The values in this table come from PBE calculations in VASP and cover the shear modulus, elastic constant C13, Poisson's ratio and volume per atom of 10 crystals of space group P3m1.

| crystal | shear modulus (GPa) | C13 (GPa) | Poisson's ratio | volume per atom (Å³) |
|---|---|---|---|---|
| Mg4Te3Se | 12.7 | 25 | 0.342 | 32.46 |
| Cd3Te2Se | 13.6 | 25 | 0.340 | 34.04 |
| MgZn2CdTe4 | 15.7 | 23 | 0.317 | 32.46 |
| MgZn3Te2S2 | 23.1 | 29 | 0.301 | 25.48 |
| Zn3CdSe2S2 | 24.4 | 36 | 0.313 | 23.28 |
| AlIn2As3 | 28.7 | 28 | 0.272 | 27.48 |
| TaNbGe | 34.3 | 138 | 0.398 | 18.37 |
| Al2Ga3InP6 | 45.1 | 36 | 0.248 | 21.73 |
| AlIn3N4 | 60.1 | 83 | 0.305 | 14.68 |
| InBAsN | 62.3 | 41 | 0.260 | 15.31 |

The volume per atom ranges from 14.68 Å³ for AlIn3N4 to 34.04 Å³ for Cd3Te2Se. Ranking the crystals by volume per atom and by elastic constant C13 gives broadly opposite orders, with a larger volume per atom usually meaning a lower elastic constant C13. Cd3Te2Se departs from this tendency: its volume per atom is larger than that of MgZn2CdTe4 (34.04 Å³ against 32.46 Å³), yet its elastic constant C13 is higher (25 GPa against 23 GPa). For the 4 crystals that contain tellurium, the mean volume per atom comes to 31.11 Å³. The remaining crystals average 20.14 Å³.